Listed here are 10 crystals of space group Pmm2 that contain cobalt together with their longitudinal speed of sound, Poisson's ratio, shear modulus and maximum zone-centre phonon frequency without LO shift. The values come from PET-OMat-S calculations run in UPET.

| crystal | longitudinal speed of sound (km/s) | Poisson's ratio | shear modulus (GPa) | max. phonon at Γ, no LO shift (cm⁻¹) |
|---|---|---|---|---|
| Co3Ni2Pt3 | 4.465 | 0.2774 | 88 | 230.5 |
| CoNiPtRu | 5.094 | 0.2740 | 109 | 234.9 |
| Mn2CoNi4Pt | 5.194 | 0.2686 | 89 | 268.7 |
| CoNiCu2 | 5.383 | 0.3258 | 67 | 272.9 |
| Co7Ni | 5.577 | 0.2463 | 95 | 272.5 |
| Co3Ni3Cu2 | 5.627 | 0.3128 | 78 | 288.7 |
| MnFeCoNi5 | 5.830 | 0.2798 | 90 | 282.2 |
| CoRhRu2 | 5.942 | 0.2619 | 131 | 253.1 |
| Mn2CrCo | 6.503 | 0.3096 | 99 | 308.8 |
| Fe3Co5 | 6.962 | 0.2855 | 139 | 322.9 |

Crystals with a higher longitudinal speed of sound tend to have a higher maximum zone-centre phonon frequency without LO shift as well. For CoRhRu2 and CoNiCu2, the relation is reversed. The longitudinal speed of sound of CoRhRu2 is higher (5.942 km/s against 5.383 km/s), but its maximum zone-centre phonon frequency without LO shift is lower (253.1 cm⁻¹ against 272.9 cm⁻¹). The mean maximum zone-centre phonon frequency without LO shift is 244.7 cm⁻¹ among the 3 crystals that contain platinum and 285.9 cm⁻¹ among those that do not. The highest maximum zone-centre phonon frequency without LO shift in the table belongs to Fe3Co5, at 322.9 cm⁻¹, and the lowest to Co3Ni2Pt3, at 230.5 cm⁻¹.